# Computed density and mean nearest-neighbour distance of crystals that contain vanadium

The values in this table are density and mean nearest-neighbour distance for 13 crystals that contain vanadium, calculated in the chgnet package at the CHGNet 0.3.0 level. Unlike the other columns, the mean atomic mass does not depend on the calculations. It is given by the formula.

<table>
<tr><th>crystal</th><th>mean atomic mass (u)</th><th>density (g/cm³)</th><th>mean nearest-neighbour distance (Å)</th></tr>
<tr><td>NbVZnCdO7 (P1)</td><td>39.4</td><td>4.4</td><td>1.8496</td></tr>
<tr><td>Li2NbVO6 (R-3)</td><td>25.4</td><td>4.1</td><td>1.9384</td></tr>
<tr><td>NbVO4 (Cmmm)</td><td>34.6</td><td>5.0</td><td>2.0152</td></tr>
<tr><td>Sr2ScVO6 (I4/m)</td><td>36.7</td><td>4.8</td><td>2.0744</td></tr>
<tr><td>HfVO4 (R-3m)</td><td>48.9</td><td>8.1</td><td>2.0774</td></tr>
<tr><td>VPbNO2 (P4/mmm)</td><td>60.8</td><td>8.4</td><td>2.1011</td></tr>
<tr><td>Ca2NbVO6 (P4/mmm)</td><td>32.0</td><td>4.2</td><td>2.1095</td></tr>
<tr><td>Sr2VInO6 (Fm-3m)</td><td>43.7</td><td>5.5</td><td>2.1128</td></tr>
<tr><td>Sr2YVO6 (Fm-3m)</td><td>41.1</td><td>4.9</td><td>2.1336</td></tr>
<tr><td>TiNbVN3 (P3m1)</td><td>39.0</td><td>6.5</td><td>2.1354</td></tr>
<tr><td>VFe (CsCl type)</td><td>53.4</td><td>7.4</td><td>2.4996</td></tr>
<tr><td>TaVSe4 (Cmmm)</td><td>91.3</td><td>6.6</td><td>2.5453</td></tr>
<tr><td>VRu (CsCl type)</td><td>76.0</td><td>9.2</td><td>2.6093</td></tr>
</table>

Crystals with a larger mean nearest-neighbour distance tend to have a higher mean atomic mass as well, though this is a tendency rather than a strict rule. Ca2NbVO6 and NbVZnCdO7 are a case where the trend breaks. Although Ca2NbVO6 has the larger mean nearest-neighbour distance, at 2.1095 Å versus 1.8496 Å, its mean atomic mass is lower, at 32.0 u versus 39.4 u. With mean nearest-neighbour distances of 2.1011 Å and 2.1095 Å, VPbNO2 and Ca2NbVO6 are very close in mean nearest-neighbour distance. Their mean atomic masses, 60.8 u and 32.0 u, are not.